Using the unnamed code with r2SCAN, the product of resistivity and mean free path and density of states near the Fermi level were calculated for 11 crystals that contain germanium, and the results are collected below.

```
crystal     structure  resistivity × mean free path (×10⁻¹⁶ Ω m²)  DOS within 0.2 eV of the Fermi level (states/eV per atom)
TaNbGe2         P-6m2                                       11.40                                                      0.852
WGeC2             R3m                                       15.84                                                      0.328
WSiGe            F222                                       19.91                                                      0.381
HfTiSi2Ge2       F222                                       12.99                                                      0.329
HfGe             Cmcm                                       20.91                                                      0.326
TaWGe          P4/nmm                                       12.07                                                      0.618
WSiGe            Fdd2                                       20.50                                                      0.346
TaSiGe           F222                                       21.58                                                      0.252
VRuGe           P-6m2                                        8.94                                                      0.687
LaAl2Ge2        P-3m1                                       18.53                                                      0.345
TiTaGe2          R-3m                                       12.96                                                      0.566
```

Of all entries, the density of states near the Fermi level is highest for TaNbGe2, at 0.852 states/eV per atom, and lowest for TaSiGe, at 0.252 states/eV per atom. A larger product of resistivity and mean free path is, for the most part, accompanied by a lower density of states near the Fermi level.

WSiGe (F222) and HfTiSi2Ge2 run against this tendency. The product of resistivity and mean free path of WSiGe (F222) is larger (19.91 ×10⁻¹⁶ Ω m² against 12.99 ×10⁻¹⁶ Ω m²), yet its density of states near the Fermi level is higher (0.381 states/eV per atom against 0.329 states/eV per atom). The 4 crystals that contain silicon have a mean density of states near the Fermi level of 0.327 states/eV per atom, compared with 0.532 states/eV per atom for the rest.